This table lists lattice parameter c, mean nearest-neighbour distance and degree of spin polarisation near the Fermi level for 6 crystals of the NiAs type. All values were calculated with PBE in the unnamed code.

| crystal | c (Å) | mean nearest-neighbour distance (Å) | degree of spin polarisation (%) |
|---|---|---|---|
| MnAs | 5.50 | 2.5242 | 20.25 |
| CrSb | 5.86 | 2.7432 | 30.69 |
| TiCu | 4.72 | 2.4784 | 40.28 |
| MnSb | 5.60 | 2.7490 | 4.89 |
| FeS | 5.09 | 2.3065 | 15.07 |
| FeO | 5.46 | 2.1585 | 79.49 |

The lattice parameter c ranges from 4.72 Å for TiCu to 5.86 Å for CrSb. Where the mean nearest-neighbour distance is larger, the lattice parameter c is usually larger too. Compare TiCu with FeO. The mean nearest-neighbour distance of TiCu, 2.4784 Å, is larger than the 2.1585 Å of FeO. The lattice parameter c of TiCu, 4.72 Å, is smaller than the 5.46 Å of FeO. This goes against the tendency.